# Data set on crystals that contain tellurium: shear modulus, Poisson's ratio and density

Calculated values of shear modulus, Poisson's ratio and density are given for 20 crystals that contain tellurium. All calculations were carried out in UPET at the PET-MAD-S 1.6 level.

| crystal | structure | shear modulus (GPa) | Poisson's ratio | density (g/cm³) |
|---|---|---|---|---|
| Zn6Te5Se | Cmmm | 30.21 | 0.26 | 6.7 |
| Zn10TeSe8S | Cm | 29.69 | 0.29 | 5.2 |
| Zn6TeSe3S2 | P3m1 | 29.47 | 0.29 | 5.0 |
| TaRe3Te4S4 | R3m | 28.45 | 0.31 | 8.7 |
| Pb3TeSeS | P3m1 | 23.36 | 0.29 | 7.8 |
| Pb6TeSe2S3 | C2/m | 22.21 | 0.25 | 7.7 |
| MgZn4Te5 | I-4m2 | 21.42 | 0.29 | 5.2 |
| ZnAlInTe2S2 | C2 | 21.05 | 0.27 | 4.5 |
| Zn2Cd2TeSe2S | P3m1 | 19.97 | 0.33 | 5.3 |
| ZnCdTe2 | I-42d | 17.71 | 0.32 | 5.7 |
| MgPbTeSe | Pmm2 | 17.45 | 0.27 | 5.9 |
| MgTe | P6_422 | 16.23 | 0.33 | 4.2 |
| Cd6TeSe3S2 | P3m1 | 15.49 | 0.36 | 5.3 |
| Mg3Te2Se | P3m1 | 14.69 | 0.33 | 3.6 |
| Bi2Sb2Te5Se | Pm | 13.22 | 0.25 | 6.7 |
| Hg4Te3Se | I-42m | 11.84 | 0.37 | 7.7 |
| AgInTe2 | I-42d | 10.79 | 0.38 | 5.8 |
| Mg2CdHg2Te5 | C222 | 10.68 | 0.37 | 5.7 |
| CdHg2Te2Se | P3m1 | 10.50 | 0.38 | 7.0 |
| NaAlTe2 | I-42d | 7.95 | 0.35 | 3.8 |

When the density is compared with the shear modulus across the table, no systematic trend emerges.